# Minimum direct gap and mean nearest-neighbour distance in sheets that contain germanium

The table lists the minimum direct gap and mean nearest-neighbour distance of 8 sheets that contain germanium, calculated with rev-vdW-DF2 in VASP.

```
crystal                     form  minimum direct gap (eV)  mean nearest-neighbour distance (Å)
Ge2BiSb3Te8         single layer                    0.558                               2.9748
ScGeSbTe4           single layer                    0.429                               2.9303
Ge2BiSbSe5          single layer                    0.775                               2.8258
Ge2BiSbS5           single layer                    0.823                               2.7069
Sc2GeSe4            single layer                    0.786                               2.6334
GeSnS2                  4 layers                    0.671                               2.5103
GeAs                single layer                    1.443                               2.4686
GeC          parallel, C over Ge                    1.598                               1.8660
```

Crystals with a larger minimum direct gap generally have a smaller mean nearest-neighbour distance. Contrary to this tendency, the mean nearest-neighbour distance of Ge2BiSbS5 (2.7069 Å) is larger than that of GeSnS2 (2.5103 Å), even though the minimum direct gap of Ge2BiSbS5 (0.823 eV) is larger than that of GeSnS2 (0.671 eV). The largest and smallest values of the mean nearest-neighbour distance are those of Ge2BiSb3Te8 (2.9748 Å) and GeC (1.8660 Å).